The table lists electron affinity and minimum direct gap for 9 films with (11-20) faces. All values were calculated with LDA in SIESTA. The geometries are HSE06-relaxed.

| crystal | crystal structure | film | electron affinity (eV) | minimum direct gap (eV) |
|---|---|---|---|---|
| Mg3N2(11-20) | R-3c | 8.1 Å | 2.176 | 0.572 |
| BaMg2As2(11-20) | P-3m1 | 6.7 Å | 3.074 | 0.930 |
| ZnInAsTe(11-20) | R3m | 8.6 Å | 4.109 | 1.102 |
| ZnInAsSe(11-20) | R3m | 8.3 Å | 4.122 | 1.326 |
| MgSnPbSe3(11-20) | P3m1 | 8.3 Å | 3.572 | 1.550 |
| RbGaSbH(11-20) | P3m1 | 10.9 Å | 2.498 | 1.653 |
| ZnHgS2(11-20) | R3m | 5.9 Å | 4.279 | 1.753 |
| Zn2Cd2SeS3(11-20) | R3m | 6.0 Å | 3.939 | 1.995 |
| CuScO2(11-20) | R-3m | 9.6 Å | 2.330 | 2.407 |

No clear trend links the minimum direct gap to the electron affinity here. No crystal here exceeds CuScO2(11-20) in minimum direct gap, at 2.407 eV. None falls below Mg3N2(11-20), at 0.572 eV.